Below are 7 crystals that contain magnesium. Their maximum zone-centre phonon frequency without LO shift, band gap and minimum optical phonon frequency were calculated with PBE. The program was GPAW. Unlike the other values, the mean atomic mass is fixed by the formula.

| crystal | structure | mean atomic mass (u) | max. phonon at Γ, no LO shift (cm⁻¹) | band gap (eV) | min. optical phonon at Γ (cm⁻¹) |
|---|---|---|---|---|---|
| Mg2HgAsP | P3m1 | 71 | 273.0 | 0.0 | 85.2 |
| MgNi3C | Pm-3m | 42 | 571.6 | 0.0 | 137.9 |
| LiMgCd | half-Heusler | 48 | 344.3 | 0.0 | 126.9 |
| MgCdTeS | P3m1 | 74 | 333.3 | 0.7 | 40.4 |
| MgZnCd2Te4 | Cm | 103 | 242.9 | 1.0 | 34.3 |
| Mg3GeO4 | Cmmm | 26 | 534.7 | 1.8 | −40.1 |
| MgHgF4 | Cmmm | 50 | 459.3 | 2.2 | 46.5 |

As a rule, a higher minimum optical phonon frequency goes with a smaller band gap in this table. The tendency does not hold for MgHgF4 and MgZnCd2Te4. The minimum optical phonon frequency of MgHgF4 is 46.5 cm⁻¹, that of MgZnCd2Te4 is 34.3 cm⁻¹. The band gap of MgHgF4 is 2.2 eV, that of MgZnCd2Te4 is 1.0 eV, so it is larger for MgHgF4.

Check the phonon table for negative frequencies. Each one stands for an imaginary frequency. Their presence means that this form of the structure is not stable.